## Crystals of space group R3: band gaps

The table lists the band gaps of 10 crystals of space group R3, calculated with AM05 in Quantum ESPRESSO 7.5. Before these runs, PBEsol relaxes each crystal structure. We take the mean atomic mass from the formula. It is not a calculation result.

```
crystal    mean atomic mass (u)  band gap (eV)
Y3AlO6                     39.0          4.654
Sc3AlO6                    25.8          4.397
ScAlGa2O6                  30.7          3.951
Mg2TiGeO6                  26.5          3.323
AlGa3O6                    33.2          3.279
Sc2GaInO6                  37.0          3.268
AlGa2InO6                  37.7          2.635
Li2NbBiO6                  41.2          1.578
Co3PdPt3                  124.1          0.000
Co3Ni3Pd                   65.6          0.000
```

For the 5 crystals that contain aluminium, the band gap averages 3.783 eV. The rest average 1.634 eV. In general, where the mean atomic mass is higher, the band gap is smaller. The trend fails for Y3AlO6 against Mg2TiGeO6: Y3AlO6 leads in mean atomic mass (39.0 u against 26.5 u), but its band gap is larger (4.654 eV against 3.323 eV).